The following table gives calculated values of band gap, electron affinity and ionisation energy for 8 films that contain fluorine. All values were obtained with HSE06@PBE in GPAW 26.7.0. The geometries were not optimised in this step, having previously been relaxed with PBEsol.

| crystal | crystal structure | film | band gap (eV) | electron affinity (eV) | ionisation energy (eV) |
|---|---|---|---|---|---|
| CsBrF6(11-20) | R-3 | 11.9 Å | 5.2 | 3.94 | 9.1 |
| BaCdPF(100) | P4/nmm | 4.3 Å | 1.5 | 2.58 | 4.1 |
| KNaF2(11-20) | R-3m | 5.2 Å | 6.5 | 0.98 | 7.5 |
| KYF4(11-20) | R-3m | 7.9 Å | 8.5 | 0.92 | 9.4 |
| LuF3(10-10) | P-3m1 | 6.7 Å | 9.5 | 1.74 | 11.3 |
| KF(110) | rock salt | 5.6 Å | 6.4 | 0.88 | 7.3 |
| RbF(001) | rock salt | 16.8 Å | 6.8 | 0.65 | 7.5 |
| SrF2(111) | fluorite | 6.6 Å | 8.4 | 1.12 | 9.5 |

The band gap and the ionisation energy rise together in most cases, though not in every pair of crystals. KNaF2(11-20) departs from this trend. Its band gap is larger than that of CsBrF6(11-20) (6.5 eV against 5.2 eV), yet its ionisation energy is lower (7.5 eV against 9.1 eV). Within this set, the largest band gap belongs to LuF3(10-10) (9.5 eV), while the smallest band gap is found for BaCdPF(100) (1.5 eV).